### Crystals of space group P4/mmm compared by densities of states near the Fermi level

Below are 12 crystals of space group P4/mmm. Their densities of states near the Fermi level were calculated using revPBE as implemented in FLEUR MaX-R8.1. The geometries used here come from an earlier relaxation with PBEsol. The mean atomic mass follows from the formula alone and needs no calculation. Calculations of this kind do not show whether all of these crystals can be made, and some exist only on paper.

| crystal | mean atomic mass (u) | DOS within 0.2 eV of the Fermi level (states/eV per atom) |
|---|---|---|
| La6AlPb | 133 | 1.38 |
| La6AlSb | 123 | 1.33 |
| La6ZnSnC2 | 104 | 0.90 |
| La6ZnPbC2 | 113 | 0.88 |
| Zr2ZnPd | 89 | 0.82 |
| Y2InPdSn4 | 109 | 0.48 |
| Nb2SnPbO6 | 61 | 0.41 |
| Sr2ZrOsO6 | 55 | 0.35 |
| Sr2NbSnO6 | 48 | 0.33 |
| TiAlBi2O6 | 59 | 0.33 |
| HfTa3C4 | 96 | 0.31 |
| Sr2ZrRuO6 | 46 | 0.27 |

On the whole, the density of states near the Fermi level is higher where the mean atomic mass is higher. The tendency does not hold for HfTa3C4 against Sr2ZrOsO6: the mean atomic mass is higher for HfTa3C4 (96 u against 55 u), whereas its density of states near the Fermi level is lower (0.31 states/eV per atom against 0.35 states/eV per atom).